Bulk modulus, shear modulus and density of crystals of space group Pmm2 that contain lead

This memo reports bulk modulus, shear modulus and density for 11 crystals of space group Pmm2 that contain lead. All values come from PBEsol calculations in the unnamed plane-wave code.

```
crystal     bulk modulus (GPa)  shear modulus (GPa)  density (g/cm³)
HgPb3Te3S                   39                21.18             8.23
SnPbTe2                     43                27.79             7.47
Ge7Pb                       58                35.89             5.98
La2Al3Pb                    64                45.23             6.10
MgTi2PbO6                   65                23.23             5.55
ZrTi2Pb3O9                  99                41.98             7.92
HfTi2Pb3O9                 109                36.00             8.74
Ti2SnPb3O9                 110                35.25             8.37
CaZrTiPbO6                 111                38.05             6.03
SrTi2PbO6                  122                71.72             6.67
SrZrTiPbO6                 126                38.62             6.61
```

The density ranges from 5.55 g/cm³ for MgTi2PbO6 up to 8.74 g/cm³ for HfTi2Pb3O9. The density gives no useful indication of the shear modulus here.